Using MACE-MPA-0 in MACE, we obtained the lattice parameter a and density of 6 crystals with the cubic Laves structure. The table shows them. The mean atomic mass comes from the chemical formula, not from the calculations.

```
crystal,a (Å),mean atomic mass (u),density (g/cm³)
CaNi2,7.1860,52.49,5.637
TmAl2,7.8017,74.30,6.236
NaAu2,7.9752,138.98,10.918
NaBi2,9.3551,146.98,7.154
SrPt2,7.8807,159.26,12.968
RbBi2,9.7082,167.81,7.309
```

For lattice parameter a, RbBi2 stands at the top with 9.7082 Å. CaNi2 stands at the bottom with 7.1860 Å. A trend links the two properties. When the mean atomic mass is higher, the lattice parameter a is usually larger as well. Compare SrPt2 with NaAu2. The mean atomic mass of SrPt2 is higher, at 159.26 u against 138.98 u. But its lattice parameter a is smaller, at 7.8807 Å against 7.9752 Å.